Computed band gap and electron affinity of films that contain oxygen

This table covers 11 films that contain oxygen. For each crystal it gives band gap and electron affinity, as calculated with r2SCAN+rVV10 in the unnamed code. Relaxation of the structures was done separately, with PBEsol.

| crystal | crystal structure | film | band gap (eV) | electron affinity (eV) |
|---|---|---|---|---|
| HfO2(100) | Pca2_1 | 5.2 Å | 4.5 | 3.17 |
| Zr3S2O4(100) | – | 8 Å, S at the surface | 1.7 | 5.22 |
| SiGeN2O(100) | P2_1 | 14.4 Å | 3.5 | 3.52 |
| Mg4ZnO5(100) | C2/m | 17.2 Å | 0.6 | 3.86 |
| CaFeSO(11-20) | P6_3mc | 7.5 Å | 0.6 | 3.05 |
| SrYCoO4(100) | I4mm | 7.4 Å | 0.3 | 3.14 |
| AlInCu2O4(10-10) | P-3m1 | 13.3 Å | 0.6 | 4.27 |
| La3YO6(11-20) | P3m1 | 7.7 Å | 3.2 | 1.04 |
| Mg2As2O7(110) | C2/m | 5.1 Å | 4.1 | 3.98 |
| TiVO4(100) | P-42_1m | 9.1 Å | 0.3 | 5.47 |
| ZrO2(100) | – | 8 Å, O at the surface | 4.0 | 3.61 |

In this table the band gap and the electron affinity show no clear relation.